**Computed outward shift of the neighbours and defect formation energy for point defects in crystals that contain tellurium**

For 13 point defects in crystals that contain tellurium, the table gives the outward shift of the neighbours and defect formation energy. These are calculated values, obtained with rev-vdW-DF2 in VASP 6.6.1.

| crystal | crystal structure | defect | mean outward shift of neighbours (Å) | defect formation energy (eV) |
|---|---|---|---|---|
| W2Te2SeS | P3m1 | W vacancy (next to 3 S and 3 Se), cell of 23 atoms | 0.04 | 4.676 |
| Hf2Te2SeS | P3m1 | S vacancy, cell of 23 atoms | 0.05 | 4.588 |
| WMoTeSe3 | P3m1 | W-on-Te antisite, cell of 24 atoms | -0.19 | 4.484 |
| WMoTe3Se | P3m1 | Mo-on-Te antisite (site 1 of 3), cell of 24 atoms | -0.25 | 3.930 |
| WMoTe2S2 | P3m1 | Mo vacancy (next to 3 S and 3 Te), cell of 35 atoms | 0.00 | 3.729 |
| ScGe2SbTe5 | P3m1 | Te vacancy (next to 3 Sc), cell of 35 atoms | 0.12 | 3.240 |
| NbWTeSe3 | P3m1 | Te vacancy, cell of 23 atoms | -0.12 | 2.576 |
| PtSnTe4 | P2/m | Te-on-Pt antisite, cell of 24 atoms | 0.31 | 1.525 |
| SnTe2 | CdI2 type | Sn-on-Te antisite, cell of 27 atoms | -0.03 | 0.712 |
| WTeSe | P-6m2 | Te-on-Se antisite (site 1 of 2), cell of 36 atoms | 0.10 | 0.678 |
| SnBiSbTe4 | R3m | Bi-on-Te antisite (next to 3 Bi), cell of 28 atoms | -0.11 | 0.555 |
| In2TeSe | Pmn2_1 | Se-on-Te antisite (site 1 of 2), cell of 32 atoms | -0.06 | -0.359 |
| WMoTe3S | P3m1 | S-on-Te antisite (site 1 of 3), +2.4% biaxial strain in the (0001) plane, cell of 24 atoms | -0.09 | -1.190 |

Sorting the crystals by defect formation energy does not put them in any recognizable order of outward shift of the neighbours. If we split the table, the 4 crystals that contain molybdenum come to a mean outward shift of the neighbours of -0.13 Å, compared with 0.03 Å for the remaining ones. The outward shift of the neighbours spans from -0.25 Å for the Mo-on-Te antisite in WMoTe3Se to 0.31 Å for the Te-on-Pt antisite in PtSnTe4.

The defect energies are for neutral defects, with atoms exchanged with the pure elements.